# Calculated values: density and Young's modulus of crystals that contain arsenic

Each of the 13 crystals that contain arsenic below is given with its density and Young's modulus. These were calculated with PET-OMat-S in UPET.

\begin{tabular}{lrrr}
\hline
crystal & structure & density (g/cm³) & Young's modulus (GPa) \\
\hline
K4CdAsP & R3m & 2.3 & 19.1 \\
Cd2GeSnAs4 & P1 & 5.3 & 50.0 \\
RbFeNiAs2 & I-4m2 & 5.5 & 58.9 \\
GaIn7Sb2As6 & Pm & 5.3 & 60.7 \\
GaCdAsSe & R3m & 5.2 & 63.3 \\
Mg3Fe3As4 & P-43m & 4.8 & 70.2 \\
AlGaInSbAs2 & Pmm2 & 4.8 & 73.2 \\
Al5GaSb4AsP & Pm & 4.0 & 79.7 \\
Al3In3As5P & P3m1 & 4.4 & 80.3 \\
Al5GaIn2As8 & Imm2 & 4.3 & 87.1 \\
Al2GaBSb2As2 & Cm & 4.6 & 95.3 \\
Al4As3P & Amm2 & 3.3 & 102.8 \\
Nb3AsP2 & Imm2 & 6.9 & 246.0 \\
\hline
\end{tabular}

Nb3AsP2 has the highest density in the table, 6.9 g/cm³. K4CdAsP has the lowest density, 2.3 g/cm³. The density and the Young's modulus show no clear relation here.